The change in volume per atom and distance to the site's neighbours of 15 point defects in crystals that contain indium are listed in the table below. All values were calculated with r2SCAN in VASP.

```
crystal      crystal structure                      defect  change in volume (%)  mean distance to neighbours (Å)
In                         bcc  Bi-doped, cell of 32 atoms                  1.05                           3.2998
In3AsP2                 I4/mmm                    6.67% Pb                  0.91                           2.8781
AlInSbAs                  P3m1  Cd-doped, cell of 36 atoms                 -0.84                           2.6718
Al2GaInS6                   R3  Sn-doped, cell of 30 atoms                  3.36                           2.6674
GaInAs2                   P3m1  Sn-doped, cell of 32 atoms                  0.80                           2.6398
In4AsP3                  I-42m  Ge-doped, cell of 32 atoms                  0.73                           2.6134
GaIn7Sb8                 P-4m2                    6.25% Ge                 -1.40                           2.5849
In4SbAs2P                  R3m  Si-doped, cell of 32 atoms                 -1.92                           2.5739
In8P3N5                   P3m1                     11.1% S                  0.05                           2.5637
Ga4In2As3N3                 Cm                     16.7% S                  0.05                           2.5310
In3AsPN                   P3m1                    5.56% Sn                  0.65                           2.5306
AlInSbN                    R3m  Ge-doped, cell of 28 atoms                 -2.25                           2.4744
Ga2InBP4                  Pmm2                      25% Zn                 -0.89                           2.3128
Ga2InAs3                  Pmm2  Be-doped, cell of 24 atoms                 -2.25                           2.3041
YSc2In2N5                 I4mm                      25% Ti                 -0.89                           2.2709
```

Values of the distance to the site's neighbours range from 2.2709 Å for YSc2In2N5 with 25% Ti to 3.2998 Å for Bi-doped In. In most cases, the change in volume per atom is larger where the distance to the site's neighbours is larger. An exception to this tendency is provided by GaIn7Sb8 with 6.25% Ge and In3AsPN with 5.56% Sn: GaIn7Sb8 with 6.25% Ge has the larger distance to the site's neighbours of the two (2.5849 Å against 2.5306 Å), yet its change in volume per atom (-1.40 %) is smaller than that of In3AsPN with 5.56% Sn (0.65 %). For Sn-doped Al2GaInS6 and Sn-doped GaInAs2, the distance to the site's neighbours is almost identical (2.6674 Å against 2.6398 Å), whereas the change in volume per atom differs clearly (3.36 % against 0.80 %).